**Computed density of states near the Fermi level, surface energy and mean nearest-neighbour distance across films that contain silver**

I run r2SCAN calculations in the unnamed plane-wave code for 15 films that contain silver, and the table shows the resulting density of states near the Fermi level, surface energy and mean nearest-neighbour distance.

| crystal | crystal structure | film | DOS within 0.2 eV of the Fermi level (states/eV per atom) | surface energy (J/m²) | mean nearest-neighbour distance (Å) |
|---|---|---|---|---|---|
| AgPd3(100) | I4/mmm | 5.8 Å | 1.073 | 1.6 | 2.75 |
| Ag2GeO3(100) | Pmmn | 4.6 Å | 0.223 | 0.9 | 1.87 |
| AlCoAg(100) | I4mm | 4.3 Å | 1.134 | 1.9 | 2.45 |
| ZnCuAgPt(110) | Pmm2 | 4.5 Å | 0.350 | 1.2 | 2.60 |
| Mg2ZnAg(110) | Heusler | 9.4 Å | 0.336 | 0.8 | 2.84 |
| Ag4TeSe5(110) | I4/m | 6.2 Å | 0.602 | 0.5 | 2.67 |
| YMgAg(10-10) | P-62m | 13.1 Å | 0.875 | 1.2 | 2.91 |
| AgPtBi2(10-10) | P-3m1 | 3.8 Å | 0.253 | 0.5 | 2.78 |
| LiAg(110) | CsCl type | 8.9 Å | 0.293 | 0.7 | 2.71 |
| AgAu3(100) | I4/mmm | 6.1 Å | 0.240 | 1.1 | 2.86 |
| Ti4Al5Ag(110) | P4/mmm | 8.0 Å | 0.824 | 1.7 | 2.76 |
| Ag2Mo3(100) | C2/m | 13.6 Å | 0.645 | 2.6 | 2.52 |
| Th2Ag(101) | I4/mcm | 11.3 Å | 1.273 | 1.3 | 3.09 |
| Zn2Ag(10-10) | P6_3/mmc | 8.8 Å | 0.361 | 1.0 | 2.57 |
| InNiAg(100) | I4mm | 9.4 Å | 0.547 | 1.0 | 2.56 |

The surface energy and the density of states near the Fermi level mostly go together. A higher surface energy usually comes with a higher density of states near the Fermi level. Compare AgAu3(100) with Ag4TeSe5(110). The surface energy is 1.1 J/m² for AgAu3(100) and 0.5 J/m² for Ag4TeSe5(110). The density of states near the Fermi level is 0.240 states/eV per atom and 0.602 states/eV per atom. So AgAu3(100) has the higher surface energy and yet the lower density of states near the Fermi level. Averaged over the crystals that contain zinc, 3 in all, the density of states near the Fermi level is 0.349 states/eV per atom. For the rest it is 0.665 states/eV per atom. The density of states near the Fermi level ranges from 0.223 states/eV per atom for Ag2GeO3(100) up to 1.273 states/eV per atom for Th2Ag(101).